For 9 films that contain silicon, the work function and density of states near the Fermi level were calculated with optB88-vdW using SIESTA, and the results are collected in the table below. Structural relaxation was carried out separately, with PBEsol, before the present calculations were run.

| crystal | crystal structure | film | work function (eV) | DOS within 0.2 eV of the Fermi level (states/eV per atom) |
|---|---|---|---|---|
| LaYSi(100) | I4/mmm | 4.4 Å | 1.754 | 1.35 |
| PdPtSiGe(100) | Pmn2_1 | 3.6 Å | 4.926 | 0.55 |
| Hf3SiCN(001) | – | 14 Å, Si at the surface | 4.266 | 0.55 |
| HfNiSi4(11-20) | R-3m | 5.5 Å | 4.507 | 0.51 |
| HfTiSi2Ge2(110) | F222 | 6.5 Å | 4.684 | 0.47 |
| CoPtSiGe(010) | Pmc2_1 | 18.1 Å | 4.612 | 0.33 |
| PtSi(100) | Pnma | 11.1 Å | 5.030 | 0.29 |
| PdPtSi(100) | C2/m | 6.5 Å | 4.721 | 0.27 |
| SiP2(001) | Pa-3 | 11.4 Å | 5.135 | 0.08 |

There is a general tendency for the density of states near the Fermi level to be lower where the work function is larger, although the pattern is not strict. One departure from the trend involves PdPtSiGe(100) and CoPtSiGe(010). The work function is 4.926 eV for PdPtSiGe(100) and 4.612 eV for CoPtSiGe(010), whereas the density of states near the Fermi level is 0.55 states/eV per atom and 0.33 states/eV per atom respectively, so the density of states near the Fermi level of PdPtSiGe(100) is higher despite its larger work function. The work function ranges from 1.754 eV for LaYSi(100) up to 5.135 eV for SiP2(001).